**Crystals of space group Cm: transverse speed of sound and minimum optical phonon frequency**

Calculated with SevenNet-0 in SevenNet, the transverse speed of sound and minimum optical phonon frequency of 17 crystals of space group Cm are collected in the table below.

| crystal | transverse speed of sound (km/s) | min. optical phonon at Γ (cm⁻¹) |
|---|---|---|
| Hg5Te3Se2 | 1.0 | 14.74 |
| AlGaIn2Sb4 | 1.6 | 41.12 |
| MgSn4Se2S3 | 1.9 | 24.35 |
| Nb3W3C2N4 | 2.1 | 49.17 |
| Si7Ge4Pb | 2.4 | 38.77 |
| HfIn2GeO7 | 2.5 | 75.10 |
| Lu2HfSiO7 | 2.5 | 77.46 |
| MgZn2CdO4 | 2.6 | 73.84 |
| In2GeSnO7 | 2.6 | 71.88 |
| HfTiNb2Si8 | 2.8 | 89.35 |
| In2SiGeO7 | 3.1 | 93.98 |
| HfSiN2O | 3.2 | 124.55 |
| VMo2Si5Ge | 3.2 | 99.96 |
| Al3Ga2P4N | 3.3 | 86.76 |
| Al3GaS6 | 3.3 | 63.10 |
| MnCoB | 3.3 | 116.31 |
| YSc2In2N5 | 3.6 | 115.60 |

Where the transverse speed of sound is higher, the minimum optical phonon frequency is usually higher too. The tendency does not hold for Al3GaS6 and HfTiNb2Si8. Of the two, Al3GaS6 has the higher transverse speed of sound (3.3 km/s against 2.8 km/s), while its minimum optical phonon frequency is lower: 63.10 cm⁻¹ against 89.35 cm⁻¹. At 3.6 km/s, the transverse speed of sound of YSc2In2N5 is the highest in the set. That of Hg5Te3Se2, 1.0 km/s, is the lowest.